Calculations with SCAN in VASP 6.6.1 provide the maximum atomic spin moment and degree of spin polarisation near the Fermi level of 10 crystals that contain lanthanum, which are given in the table below. The calculations use structures that had previously been relaxed with PBEsol. The mean atomic mass is not a result of the calculations. It follows directly from the chemical formula.

```json
[
  {"crystal": "LaMnZn2", "structure": "P4/mmm", "max. spin moment of an atom (μB)": 3.869, "mean atomic mass (u)": 81.2, "degree of spin polarisation (%)": 9.62},
  {"crystal": "LaFeO3", "structure": "R-3c", "max. spin moment of an atom (μB)": 3.642, "mean atomic mass (u)": 48.6, "degree of spin polarisation (%)": 33.97},
  {"crystal": "LaFe2PbO6", "structure": "R32", "max. spin moment of an atom (μB)": 3.465, "mean atomic mass (u)": 55.4, "degree of spin polarisation (%)": 19.96},
  {"crystal": "LaFeO3", "structure": "cubic perovskite", "max. spin moment of an atom (μB)": 3.262, "mean atomic mass (u)": 48.6, "degree of spin polarisation (%)": 43.09},
  {"crystal": "LaFeAsO", "structure": "P4/nmm", "max. spin moment of an atom (μB)": 1.965, "mean atomic mass (u)": 71.4, "degree of spin polarisation (%)": 53.35},
  {"crystal": "La2CoCuSb4", "structure": "P-4m2", "max. spin moment of an atom (μB)": 1.750, "mean atomic mass (u)": 110.9, "degree of spin polarisation (%)": 7.44},
  {"crystal": "LaV2PbO5", "structure": "P4/mmm", "max. spin moment of an atom (μB)": 1.528, "mean atomic mass (u)": 58.7, "degree of spin polarisation (%)": 78.16},
  {"crystal": "La2NiO4", "structure": "I4/mmm", "max. spin moment of an atom (μB)": 1.031, "mean atomic mass (u)": 57.2, "degree of spin polarisation (%)": 67.09},
  {"crystal": "La2AlRuO6", "structure": "P4/mmm", "max. spin moment of an atom (μB)": 0.750, "mean atomic mass (u)": 50.2, "degree of spin polarisation (%)": 85.31},
  {"crystal": "LaNi4Cu", "structure": "P-6m2", "max. spin moment of an atom (μB)": 0.301, "mean atomic mass (u)": 72.9, "degree of spin polarisation (%)": 53.34}
]
```

The maximum atomic spin moment ranges from 0.301 μB for LaNi4Cu to 3.869 μB for LaMnZn2. On the whole, the crystals with the higher degree of spin polarisation near the Fermi level are those with the smaller maximum atomic spin moment. Compare LaFeO3 (R-3c) with La2CoCuSb4. The degree of spin polarisation near the Fermi level is higher for LaFeO3 (R-3c) (33.97 %, against 7.44 %), while the maximum atomic spin moment of LaFeO3 (R-3c) is larger (3.642 μB, against 1.750 μB). The tendency is also not followed by LaV2PbO5 and LaNi4Cu. In this pair it is LaV2PbO5 that has the higher degree of spin polarisation near the Fermi level, at 78.16 % compared with 53.34 % for LaNi4Cu. Its maximum atomic spin moment, however, is larger, amounting to 1.528 μB as against 0.301 μB.